## Crystals of three elements: calculated Sommerfeld coefficient, maximum instantaneous d-shell moment and quasiparticle mass enhancement

We used w2dynamics with PBEsol+DMFT to calculate the Sommerfeld coefficient, maximum instantaneous d-shell moment and quasiparticle mass enhancement of 17 crystals of three elements, and the table summarizes what came out. All structures were relaxed with r2SCAN before these calculations. The calculations assume a paramagnet at 600 K. The mean atomic mass needs no calculation, as it follows from the formula alone.

| crystal | structure | Sommerfeld coefficient γ (mJ/(K²·mol of atoms)) | max. instantaneous moment of a d shell (μB) | mass enhancement | mean atomic mass (u) |
|---|---|---|---|---|---|
| VIr2W | Imma | 1.496 | 1.83 | 1.110 | 155 |
| InAuPd | half-Heusler | 0.914 | 0.66 | 1.015 | 139 |
| Rh2WMo | P4/mmm | 1.238 | 1.78 | 1.093 | 121 |
| PdTeSe | P3m1 | 1.017 | 0.87 | 1.025 | 104 |
| MnAlRe | I4mm | 2.015 | 1.93 | 1.254 | 89 |
| VAu3O4 | I-42m | 0.552 | 1.52 | 1.004 | 88 |
| HfAlNi2 | Heusler | 1.944 | 1.01 | 1.230 | 81 |
| W3Mo2C5 | P-6m2 | 0.419 | 1.70 | 1.025 | 80 |
| Ni3CuSn2 | P6/mmm | 1.268 | 0.96 | 1.327 | 80 |
| Ti2AlW | P4_2/mmc | 4.855 | 1.65 | 1.215 | 77 |
| WMoSi4 | P4/nmm | 0.157 | 1.66 | 1.028 | 65 |
| TaMoO4 | Cmmm | 3.424 | 1.95 | 2.198 | 57 |
| Cu3SbS4 | P1 | 1.545 | 0.42 | 1.004 | 55 |
| AlCoGe | half-Heusler | 1.924 | 1.31 | 1.244 | 53 |
| Sr3V2O7 | I4/mmm | 1.328 | 1.57 | 1.695 | 40 |
| Ti2AlN | P6_3/mmc | 1.300 | 1.55 | 1.165 | 34 |
| Ca2VO4 | I4/mmm | 4.056 | 1.57 | 2.000 | 28 |

The Sommerfeld coefficient is largest for Ti2AlW (4.855 mJ/(K²·mol of atoms)) and smallest for WMoSi4 (0.157 mJ/(K²·mol of atoms)). As a rule, though not in every case, the crystals with a larger Sommerfeld coefficient are also those with a larger quasiparticle mass enhancement. Ti2AlW and Sr3V2O7 go against this tendency: with a Sommerfeld coefficient of 4.855 mJ/(K²·mol of atoms), Ti2AlW exceeds Sr3V2O7 (1.328 mJ/(K²·mol of atoms)) in this respect, yet its quasiparticle mass enhancement, 1.215, is smaller than that of Sr3V2O7, 1.695.